**Surface energy and work function of films that contain tantalum**

This data set contains 14 films that contain tantalum. For each, VASP 6.6.1 with LDA provides the calculated surface energy and work function.

| crystal | crystal structure | film | surface energy (J/m²) | work function (eV) |
|---|---|---|---|---|
| HfTaC2(11-20) | R-3m | 9.5 Å | 4.000 | 4.04 |
| Ta2VCN2(010) | Amm2 | 13.4 Å | 3.927 | 4.47 |
| TaNbC2(11-20) | R-3m | 7.8 Å | 3.761 | 4.23 |
| TaNbN2(100) | Imm2 | 8.7 Å | 3.520 | 4.50 |
| TaW3(110) | Fm-3m | 9.0 Å | 3.488 | 4.95 |
| Ta2AsP(010) | Imm2 | 8.4 Å | 3.008 | 4.94 |
| HfTiTaN3(11-20) | P3m1 | 9.2 Å | 2.944 | 3.76 |
| Ta2Si(101) | I4/mcm | 7.7 Å | 2.910 | 4.32 |
| Ta3Nb2(001) | C2/m | 15.4 Å | 2.693 | 4.01 |
| TaC(110) | zinc blende | 8.4 Å | 2.597 | 4.41 |
| TaSiGe(010) | Fdd2 | 8.7 Å | 2.210 | 4.62 |
| Li2TaSbN4(010) | C2/m | 7.7 Å | 2.189 | 5.21 |
| TaWN2(11-20) | P3m1 | 6.0 Å | 1.663 | 4.17 |
| TaPbSe2(11-20) | P-6m2 | 5.1 Å | 1.068 | 4.69 |

Knowing the surface energy of a crystal here tells little about its work function. The work function ranges from 3.76 eV for HfTiTaN3(11-20) to 5.21 eV for Li2TaSbN4(010).